Calculated maximum atomic spin moment and density of states near the Fermi level of films with (001) faces

The values in the table are not measured but calculated: maximum atomic spin moment and density of states near the Fermi level for 9 films with (001) faces, obtained with PBEsol in GPAW.

| crystal | crystal structure | film | max. spin moment of an atom (μB) | DOS within 0.2 eV of the Fermi level (states/eV per atom) |
|---|---|---|---|---|
| CrGeTe2(001) | Pnnm | 8.1 Å | 3.415 | 0.3 |
| MnReGe2(001) | P2_1 | 14.4 Å | 2.530 | 0.7 |
| Fe2CoPd(001) | Cmcm | 8.1 Å | 3.002 | 0.9 |
| FeCo3(001) | – | 8 Å, Fe at the surface | 2.629 | 1.1 |
| CoPd(001) | C2/m | 13.1 Å | 1.974 | 1.2 |
| FeNi2Ru(001) | – | 9 Å, Ru at the surface | 2.625 | 1.3 |
| Co3Pd2(001) | C2/m | 4.1 Å | 1.964 | 1.3 |
| Co4Ni2Pd3(001) | – | 12 Å, Ni at the surface | 1.804 | 1.4 |
| CoNi2Cu(001) | – | 8 Å, Co at the surface | 1.848 | 1.4 |

- The maximum atomic spin moment ranges from 1.804 μB for Co4Ni2Pd3(001) up to 3.415 μB for CrGeTe2(001).
- On the whole, the density of states near the Fermi level decreases as the maximum atomic spin moment increases.
- Not every pair follows this. Although FeCo3(001) has a larger maximum atomic spin moment than MnReGe2(001) (2.629 μB against 2.530 μB), its density of states near the Fermi level is higher (1.1 states/eV per atom against 0.7 states/eV per atom).
- A mean maximum atomic spin moment of 2.204 μB is found for the 6 crystals that contain cobalt, and one of 2.857 μB for the rest.